For 13 crystals that contain palladium, the mean nearest-neighbour distance, maximum zone-centre phonon frequency without LO shift and Debye temperature were calculated with MACE-MPA-0 in MACE 0.3.16 and are given in the table.

```
crystal,mean nearest-neighbour distance (Å),"max. phonon at Γ, no LO shift (cm⁻¹)",elastic Debye temperature (K)
FeNiPdPt (Pmmm),2.66,214,358
TiPd3 (Cu3Au type),2.78,215,415
MnNi6Pd5 (P4/mmm),2.59,234,368
CuAu2Pd3Sn2 (Pmm2),2.84,158,168
CoNiPdPt (P2/m),2.65,238,364
NiPdSi (P3m1),2.35,351,318
Pd3Ru (Cu3Au type),2.76,189,345
AgAuPd2Sn (P3m1),2.72,172,181
FePd3Pt4 (P-4m2),2.74,214,291
Ta3Pd (Pm-3n),2.65,123,278
PdPtTe4 (Pca2_1),2.76,136,188
CoNiPd (P-6m2),2.46,242,386
MnFePd3Pt3 (P2/m),2.76,204,322
```

The tendency is clear but not strict: a higher Debye temperature usually means a higher maximum zone-centre phonon frequency without LO shift. TiPd3 goes against this: its Debye temperature is higher than that of NiPdSi (415 K against 318 K), yet its maximum zone-centre phonon frequency without LO shift is lower (215 cm⁻¹ against 351 cm⁻¹).